Calculated values of the band gap, ionisation energy and electron affinity for 15 films with (001) faces are collected in the table. The calculations used SCAN in VASP. The crystal structures were relaxed beforehand with PBE, a different method from the one used for these values.

| crystal | crystal structure | film | band gap (eV) | ionisation energy (eV) | electron affinity (eV) |
|---|---|---|---|---|---|
| SiO2(001) | P4_12_12 | 8.9 Å | 4.0 | 8.5 | 4.51 |
| CaWO4(001) | I4_1/a | 5.8 Å | 4.6 | 7.9 | 3.26 |
| Ga2Ge2O7(001) | C2/c | 4.6 Å | 3.1 | 7.2 | 4.11 |
| MgC2(001) | I4/mmm | 14.1 Å | 2.6 | 7.1 | 4.46 |
| PbCO3(001) | Pnma | 17.1 Å | 3.7 | 6.3 | 2.64 |
| TlI(001) | rock salt | 7.1 Å | 3.1 | 5.7 | 2.60 |
| Si(001) | diamond | 6.8 Å, H-capped | 2.0 | 5.5 | 3.57 |
| MgO(001) | rock salt | 17.0 Å | 4.2 | 5.5 | 1.29 |
| CsGaS2(001) | C2/c | 13.8 Å | 3.0 | 5.5 | 2.47 |
| Cd2P3Cl(001) | C2/c | 11.3 Å | 0.2 | 5.3 | 5.11 |
| ZnAs(001) | Pbca | 11.5 Å | 0.8 | 4.9 | 4.11 |
| SiGe(001) | Pmma | 22.4 Å, H-capped | 0.9 | 4.7 | 3.81 |
| PbS(001) | rock salt | 15.0 Å | 1.1 | 4.6 | 3.55 |
| SnTe(001) | rock salt | 19.2 Å | 0.4 | 4.2 | 3.78 |
| Hf2Ge3O10(001) | – | 7 Å, Hf at the surface | 1.9 | 4.1 | 2.24 |

On the whole, the band gap is larger where the ionisation energy is higher. Compare Cd2P3Cl(001) with Hf2Ge3O10(001). The ionisation energy of Cd2P3Cl(001) is higher (5.3 eV against 4.1 eV), while its band gap is smaller (0.2 eV against 1.9 eV). At the top of the range of band gap is CaWO4(001) with 4.6 eV. At the bottom is Cd2P3Cl(001) with 0.2 eV.